Calculated electron affinity, ionisation energy and band gap for films with (110) faces

For 9 films with (110) faces, the electron affinity, ionisation energy and band gap were calculated with LDA using VASP, and the results are collected below. Each crystal structure had first been relaxed with PBE, and these calculations build on that.

| crystal | crystal structure | film | electron affinity (eV) | ionisation energy (eV) | band gap (eV) |
|---|---|---|---|---|---|
| InSb(110) | zinc blende | 11.7 Å | 4.3 | 4.740 | 0.4 |
| InAs(110) | zinc blende | 8.8 Å | 4.4 | 5.121 | 0.7 |
| ZnSe2(110) | Pa-3 | 4.5 Å | 4.6 | 5.533 | 0.9 |
| SiGe(110) | zinc blende | 9.9 Å, H-capped | 3.6 | 4.654 | 1.0 |
| GaAs(110) | zinc blende | 4.1 Å | 4.1 | 5.445 | 1.4 |
| GeO2(110) | rutile | 6.3 Å | 6.7 | 8.370 | 1.7 |
| AlN(110) | zinc blende | 6.2 Å | 3.6 | 6.021 | 2.4 |
| HfO2(110) | I4_1/amd | 4.2 Å | 3.0 | 5.699 | 2.7 |
| HfSiO4(110) | F-43m | 5.9 Å | 3.6 | 8.032 | 4.4 |

The largest band gap belongs to HfSiO4(110), and the smallest to InSb(110). Crystals with a larger band gap mostly have a higher ionisation energy as well. SiGe(110) and InAs(110) go against this: SiGe(110) has a band gap of 1.0 eV and InAs(110) one of 0.7 eV, but the ionisation energy is 4.654 eV for SiGe(110) and 5.121 eV for InAs(110), so that of SiGe(110) is lower. For the 3 crystals that contain oxygen, the mean band gap is 2.9 eV, while the other crystals average 1.1 eV.